Listed here are formation energy and band gap for 7 crystals that contain germanium. The values were obtained from calculations with PBEsol in the unnamed code.

```
crystal    structure  formation energy (eV/atom)  band gap (eV)
Ge9C             R3m                        0.28           0.00
ZrGeO4          Cmmm                       -2.52           1.36
Ca2GeO4       P6_3mc                       -2.34           2.90
Si5Ge3          Pmm2                        0.01           0.25
GeSnTe2         Imma                       -0.17           0.00
ZrSiGe2O8       P3m1                       -2.27           3.21
TiMnRhGe       F-43m                       -0.62           0.17
```

Where the band gap is larger, the formation energy is usually lower. Not all crystals follow this pattern. For ZrSiGe2O8, the band gap is 3.21 eV and thus larger than the 1.36 eV of ZrGeO4, while the formation energy of ZrSiGe2O8 (-2.27 eV/atom) is higher than that of ZrGeO4 (-2.52 eV/atom). The 3 crystals that contain oxygen have a mean band gap of 2.49 eV, against 0.11 eV for the remaining crystals.